# Interlayer binding energy and minimum direct gap of sheets that contain antimony

The table lists interlayer binding energy and minimum direct gap for 15 sheets that contain antimony. All values were calculated with PBE+D3(BJ) in VASP.

| crystal | form | binding energy of the two layers (J/m²) | minimum direct gap (eV) |
|---|---|---|---|
| NbSbC2 | turned 180°, Sb over Sb | 0.48 | 1.187 |
| GaSbSe2S | parallel, Se over Se | 0.36 | 0.978 |
| BiSbS3 | turned 180°, S over S | 0.20 | 0.938 |
| BiSbSe3 | turned 180°, Se over Se | 0.22 | 0.673 |
| BiSbTeSe2 | turned 180°, Se over Te | 0.39 | 0.668 |
| BiSbTe2Se | parallel, Te over Sb | 0.38 | 0.582 |
| BiSbTe2S | parallel, Te over S | 0.42 | 0.575 |
| SbAsTeSe2 | turned 180°, Se over As | 0.41 | 0.553 |
| Sb2TeSe2 | parallel, Se over Te | 0.25 | 0.523 |
| ScSbTe2Se | turned 180°, Se over a deeper Te | 0.39 | 0.500 |
| BiSbTe3 | parallel, Te over a deeper Te | 0.46 | 0.483 |
| Sb2TeSeS | parallel, Te over Se | 0.41 | 0.428 |
| Sb2Te2Se | parallel, Se over a deeper Te | 0.45 | 0.393 |
| Sb2Se3 | parallel, Se over a deeper Se | 0.41 | 0.332 |
| ScSbTe3 | turned 180°, Te over Te | 0.26 | 0.164 |

In this table, minimum direct gap and interlayer binding energy show no clear relation. BiSbSe3 and BiSbTeSe2 have nearly the same minimum direct gap, 0.673 eV and 0.668 eV. Their interlayer binding energy differs clearly: 0.22 J/m² against 0.39 J/m².